Listed below are the band gaps of 9 crystals of two elements, as obtained from calculations at the HSE06 level with the unnamed code. The calculations were performed on structures that had been relaxed with PBE beforehand. The mean atomic mass requires no calculation of the kind reported here, since it is fixed by the chemical formula.

```
crystal    structure  band gap (eV)  mean atomic mass (u)
GaP      zinc blende           2.32                    50
SiC             R-3m           1.16                    20
MnSe       NiAs type           1.81                    67
ScN         P6_3/mmc           1.52                    29
ZrO2        I4_1/amd           5.50                    41
SnO2          C222_1           3.73                    50
NbN          WC type           0.00                    53
SnO2        I4_1/amd           2.95                    50
Nb2O5           Pbam           3.84                    38
```

The band gap ranges from 0.00 eV for NbN to 5.50 eV for ZrO2. Taken across the table, mean atomic mass and band gap vary without any evident pattern between them. The mean band gap is 4.00 eV for the 4 entries that contain oxygen and 1.36 eV for all other entries.